Calculated gap between filled and empty levels and outward shift of the neighbours of point defects in crystals that contain oxygen

For 14 point defects in crystals that contain oxygen, the gap between filled and empty levels and outward shift of the neighbours were calculated with Quantum ESPRESSO 7.5 at the PBEsol level. The results are given in the table.

<table>
<tr><th>crystal</th><th>crystal structure</th><th>defect</th><th>gap between filled and empty levels (eV)</th><th>mean outward shift of neighbours (Å)</th></tr>
<tr><td>Li2O</td><td>antifluorite</td><td>Li vacancy, cell of 23 atoms</td><td>0.00</td><td>0.09</td></tr>
<tr><td>LiAlO2</td><td>R-3m</td><td>Li vacancy, cell of 27 atoms</td><td>0.00</td><td>0.05</td></tr>
<tr><td>ZnCdO2</td><td>R3m</td><td>Cd vacancy, cell of 27 atoms</td><td>0.00</td><td>0.02</td></tr>
<tr><td>BaTiO3</td><td>Amm2</td><td>Ti vacancy, cell of 29 atoms</td><td>0.00</td><td>0.19</td></tr>
<tr><td>Hf2SiGeO8</td><td>I-4</td><td>Hf vacancy (site 2 of 2), cell of 23 atoms</td><td>0.00</td><td>0.20</td></tr>
<tr><td>Sc2SO2</td><td>P6_3/mmc</td><td>O vacancy, cell of 29 atoms</td><td>0.54</td><td>0.06</td></tr>
<tr><td>MgZnSi2O6</td><td>R3</td><td>Si-on-Mg antisite, cell of 40 atoms</td><td>1.68</td><td>0.08</td></tr>
<tr><td>CaMgO2</td><td>R-3m</td><td>Mg vacancy, cell of 27 atoms</td><td>0.00</td><td>0.20</td></tr>
<tr><td>Ba3Zr2O7</td><td>I4/mmm</td><td>O vacancy (site 1 of 3), cell of 23 atoms</td><td>0.02</td><td>0.01</td></tr>
<tr><td>Ag2O</td><td>P4_2/nnm</td><td>O vacancy, +1.5% biaxial strain in the (001) plane, cell of 23 atoms</td><td>0.73</td><td>−0.36</td></tr>
<tr><td>SiO2</td><td>P2_1</td><td>O vacancy (site 1 of 4), cell of 35 atoms</td><td>5.37</td><td>−0.32</td></tr>
<tr><td>LiO</td><td>P6_3/mmc</td><td>O vacancy, cell of 31 atoms</td><td>2.30</td><td>−0.16</td></tr>
<tr><td>Sr2PbO4</td><td>Pbam</td><td>Pb-on-Sr antisite, cell of 28 atoms</td><td>1.10</td><td>0.03</td></tr>
<tr><td>Si3GeO8</td><td>C2</td><td>Si vacancy (site 2 of 2), cell of 23 atoms</td><td>1.10</td><td>−0.24</td></tr>
</table>

A tendency is observed for the gap between filled and empty levels to be smaller where the outward shift of the neighbours is larger. Not every pair fits. For the Si-on-Mg antisite in MgZnSi2O6 the outward shift of the neighbours is 0.08 Å and the gap between filled and empty levels is 1.68 eV. For the O vacancy in Ba3Zr2O7 they are 0.01 Å and 0.02 eV. The gap between filled and empty levels of the Si-on-Mg antisite in MgZnSi2O6 is larger, although its outward shift of the neighbours is larger. An exception is likewise recorded for the O vacancy in Sc2SO2 relative to the Cd vacancy in ZnCdO2. The larger outward shift of the neighbours belongs to the O vacancy in Sc2SO2, at 0.06 Å against 0.02 Å, yet a gap between filled and empty levels of 0.54 eV is obtained for the O vacancy in Sc2SO2, which is larger than the 0.00 eV of the Cd vacancy in ZnCdO2.